## Films that contain carbon: calculated electron affinity, ionisation energy and band gap

For each of 13 films that contain carbon, the electron affinity, ionisation energy and band gap were calculated using HSE06 as implemented in VASP 6.6.1, and the results are collected in the following table. Prior to these calculations, the geometries were optimised with PBE.

```json
[
  {"crystal": "ZrSiC2(11-20)", "crystal structure": "P6_3mc", "film": "8.3 Å", "electron affinity (eV)": 2.378, "ionisation energy (eV)": 4.076, "band gap (eV)": 1.7},
  {"crystal": "HfC(110)", "crystal structure": "zinc blende", "film": "3.6 Å", "electron affinity (eV)": 2.887, "ionisation energy (eV)": 4.179, "band gap (eV)": 1.3},
  {"crystal": "TiSiC2(11-20)", "crystal structure": "P3m1", "film": "6.4 Å", "electron affinity (eV)": 3.248, "ionisation energy (eV)": 4.950, "band gap (eV)": 1.7},
  {"crystal": "SiGe2C3(010)", "crystal structure": "Cm", "film": "6.4 Å", "electron affinity (eV)": 4.338, "ionisation energy (eV)": 5.012, "band gap (eV)": 0.7},
  {"crystal": "Al2CS(11-20)", "crystal structure": "R3m", "film": "8.6 Å", "electron affinity (eV)": 3.738, "ionisation energy (eV)": 5.071, "band gap (eV)": 1.3},
  {"crystal": "Al2TeC(11-20)", "crystal structure": "–", "film": "7 Å, Te at the surface", "electron affinity (eV)": 3.644, "ionisation energy (eV)": 5.144, "band gap (eV)": 1.5},
  {"crystal": "Al4C3(11-20)", "crystal structure": "R-3m", "film": "8.4 Å", "electron affinity (eV)": 3.547, "ionisation energy (eV)": 5.209, "band gap (eV)": 1.7},
  {"crystal": "In2TeC(11-20)", "crystal structure": "R3m", "film": "8.0 Å", "electron affinity (eV)": 4.109, "ionisation energy (eV)": 5.252, "band gap (eV)": 1.1},
  {"crystal": "SnC(11-20)", "crystal structure": "wurtzite", "film": "7.2 Å, H-capped", "electron affinity (eV)": 1.885, "ionisation energy (eV)": 5.304, "band gap (eV)": 3.4},
  {"crystal": "Al2CO(100)", "crystal structure": "Ima2", "film": "7.9 Å", "electron affinity (eV)": 4.227, "ionisation energy (eV)": 5.378, "band gap (eV)": 1.2},
  {"crystal": "Si2PbC3(100)", "crystal structure": "Imm2", "film": "9.8 Å", "electron affinity (eV)": 4.594, "ionisation energy (eV)": 5.549, "band gap (eV)": 1.0},
  {"crystal": "SiC(10-10)", "crystal structure": "P6_3mc", "film": "8.0 Å, H-capped", "electron affinity (eV)": 1.886, "ionisation energy (eV)": 5.653, "band gap (eV)": 3.8},
  {"crystal": "Si5SnC6(10-10)", "crystal structure": "P31m", "film": "14.3 Å", "electron affinity (eV)": 3.789, "ionisation energy (eV)": 6.393, "band gap (eV)": 2.6}
]
```

No clear relation between the electron affinity and the ionisation energy is apparent in this table.